Computed band gap and minimum optical phonon frequency of crystals that contain iodine

For 6 crystals that contain iodine, we calculated the band gap and minimum optical phonon frequency with r2SCAN+D3(BJ), using VASP 6.6.1. The results are collected in the table.

```
crystal        band gap (eV)  min. optical phonon at Γ (cm⁻¹)
Be2AsI (P3m1)            1.6                             57.5
SnI4 (P-43m)             1.3                             40.2
SbI3 (P6_3)              1.9                             36.0
AsI3 (P6_3)              2.2                             32.6
AgI (P4/nmm)             1.8                             29.8
PI3 (P6_3)               2.2                             29.8
```

The band gap and the minimum optical phonon frequency tend to move in opposite directions in this table, although not every pair of crystals follows the pattern. One exception is AsI3, whose band gap of 2.2 eV is larger than the 1.8 eV of AgI, whilst its minimum optical phonon frequency, 32.6 cm⁻¹, is higher than 29.8 cm⁻¹.